# Values of band gaps in crystals of space group P3m1 that contain sulfur

Using ABINIT and PBE, we obtained the band gaps of 15 crystals of space group P3m1 that contain sulfur, listed in the table that follows. Structural relaxation was carried out separately, with PBEsol, ahead of these calculations. The mean atomic mass is not produced by the calculations but is fixed by the formula.

```
crystal      mean atomic mass (u)  band gap (eV)
MgZnCd2S4                    55.3           1.65
Zn3CdS4                      54.6           1.64
Mg2TeS                       52.1           1.64
Zn2SeS                       60.4           1.52
CdZnS2                       60.5           1.40
Pb2SeS                      131.4           1.14
Zn4S3O                       46.7           0.84
Cd2SeS                       84.0           0.79
Cd5HgSe4S2                   95.2           0.20
Hg4TeSe2S                   140.0           0.00
Cd3HgTe2SeS                 113.0           0.00
TiMoSeS                      63.7           0.00
Hg2SeS                      128.1           0.00
Cd3HgTe2S2                  107.1           0.00
Hg2TeS                      140.2           0.00
```

In the series Zn2SeS 1.52 eV, Cd2SeS 0.79 eV, Hg2SeS 0.00 eV, where only one element changes down its group, the band gap decreases step by step. As a rule, though not a strict one, the mean atomic mass decreases as the band gap increases. Compare Pb2SeS and TiMoSeS. Pb2SeS has the larger band gap, 1.14 eV against 0.00 eV, yet the mean atomic mass of Pb2SeS, at 131.4 u, is higher than the 63.7 u of TiMoSeS. The 6 crystals that contain mercury have a mean band gap of 0.03 eV, compared with 1.18 eV for the rest.